Crystals that contain oxygen: band gaps

This table lists the band gaps of 8 crystals that contain oxygen, which I calculated with HSE06 in the unnamed plane-wave code. I took the crystal structures as relaxed with r2SCAN and did not relax them again. The column with the mean atomic mass comes from the formulas, not from the calculations.

```
crystal,band gap (eV),mean atomic mass (u)
TiO2 (I4_1/amd),3.64,26.6
TiO2 (rutile),3.38,26.6
ZrGeO4 (Pmn2_1),3.78,38.0
SnO2 (Pbcn),3.13,50.2
KTaO3 (cubic perovskite),3.52,53.6
YWO4 (Cmmm),0.00,56.1
CuPbAsO4 (P-1),3.29,58.5
BaNb2Al2Pb3O12 (I4mm),2.10,59.5
```

The band gap ranges from 0.00 eV for YWO4 up to 3.78 eV for ZrGeO4. On the whole, a higher mean atomic mass goes with a smaller band gap in this table. ZrGeO4 has a higher mean atomic mass than TiO2 (rutile) (38.0 u against 26.6 u), yet its band gap is larger (3.78 eV against 3.38 eV).